The outward shift of the neighbours, defect formation energy and maximum shift of a host atom given below for 13 point defects in crystals that contain aluminium come from calculations with MACE-MPA-0+D3(BJ) in MACE.

```json
[
  {"crystal": "Al7Sb2As2P3", "crystal structure": "R3m", "defect": "Sb vacancy (site 1 of 2), cell of 55 atoms", "mean outward shift of neighbours (Å)": -0.55, "defect formation energy (eV)": 1.858, "max. shift of a host atom (Å)": 0.622},
  {"crystal": "AlGa5P6", "crystal structure": "P3m1", "defect": "P vacancy (site 5 of 6), cell of 47 atoms", "mean outward shift of neighbours (Å)": -0.37, "defect formation energy (eV)": 2.777, "max. shift of a host atom (Å)": 0.578},
  {"crystal": "Al5AsP4", "crystal structure": "R3m", "defect": "P vacancy (site 1 of 4), cell of 29 atoms", "mean outward shift of neighbours (Å)": -0.32, "defect formation energy (eV)": 3.651, "max. shift of a host atom (Å)": 0.434},
  {"crystal": "Al5HO8", "crystal structure": "P6_3mc", "defect": "O vacancy (site 4 of 4), cell of 27 atoms", "mean outward shift of neighbours (Å)": -0.11, "defect formation energy (eV)": 8.079, "max. shift of a host atom (Å)": 0.323},
  {"crystal": "LaAlO3", "crystal structure": "Imma", "defect": "O vacancy (site 1 of 2), cell of 39 atoms", "mean outward shift of neighbours (Å)": 0.10, "defect formation energy (eV)": 6.338, "max. shift of a host atom (Å)": 0.287},
  {"crystal": "Sc3AlInN5", "crystal structure": "Imm2", "defect": "Sc vacancy (site 3 of 3), cell of 29 atoms", "mean outward shift of neighbours (Å)": 0.12, "defect formation energy (eV)": 7.982, "max. shift of a host atom (Å)": 0.259},
  {"crystal": "Al2Ru", "crystal structure": "I4/mmm", "defect": "Ru-on-Al antisite, cell of 27 atoms", "mean outward shift of neighbours (Å)": -0.01, "defect formation energy (eV)": 3.907, "max. shift of a host atom (Å)": 0.257},
  {"crystal": "Al3BN4", "crystal structure": "P-42m", "defect": "Al vacancy (site 1 of 2), +2.4% biaxial strain in the (001) plane, cell of 31 atoms", "mean outward shift of neighbours (Å)": 0.17, "defect formation energy (eV)": 6.609, "max. shift of a host atom (Å)": 0.205},
  {"crystal": "Al2O3", "crystal structure": "C2/m", "defect": "Al vacancy (4-fold site), cell of 29 atoms", "mean outward shift of neighbours (Å)": 0.09, "defect formation energy (eV)": 4.627, "max. shift of a host atom (Å)": 0.157},
  {"crystal": "AlBN2", "crystal structure": "R3m", "defect": "Al vacancy, cell of 63 atoms", "mean outward shift of neighbours (Å)": 0.00, "defect formation energy (eV)": 4.873, "max. shift of a host atom (Å)": 0.102},
  {"crystal": "Al4SbAs2P", "crystal structure": "Pmm2", "defect": "P-on-Al antisite (next to 2 As, 1 P and 1 Sb), cell of 32 atoms", "mean outward shift of neighbours (Å)": -0.05, "defect formation energy (eV)": 1.924, "max. shift of a host atom (Å)": 0.081},
  {"crystal": "Sc3AlN4", "crystal structure": "Pm-3m", "defect": "N vacancy (next to 6 Sc), cell of 31 atoms", "mean outward shift of neighbours (Å)": 0.08, "defect formation energy (eV)": 3.797, "max. shift of a host atom (Å)": 0.078},
  {"crystal": "Al2Os", "crystal structure": "I4/mmm", "defect": "Os vacancy, −1.6% biaxial strain in the (001) plane, cell of 26 atoms", "mean outward shift of neighbours (Å)": -0.04, "defect formation energy (eV)": 2.866, "max. shift of a host atom (Å)": 0.075}
]
```

- There is a general tendency for the outward shift of the neighbours to be larger where the defect formation energy is higher.
- The O vacancy in Al5HO8 and the Al vacancy in Al2O3 run against this tendency. Although the defect formation energy of the O vacancy in Al5HO8 is higher, 8.079 eV as against 4.627 eV, its outward shift of the neighbours (-0.11 Å) is smaller than that of the Al vacancy in Al2O3 (0.09 Å).
- The defect formation energy is highest for the O vacancy in Al5HO8 (8.079 eV) and lowest for the Sb vacancy in Al7Sb2As2P3 (1.858 eV).
- For the 4 crystals that contain phosphorus, the mean defect formation energy comes to 2.553 eV, and for the rest it comes to 5.453 eV.

Defect energies are given for neutral defects, with the pure elements as the source and sink of atoms.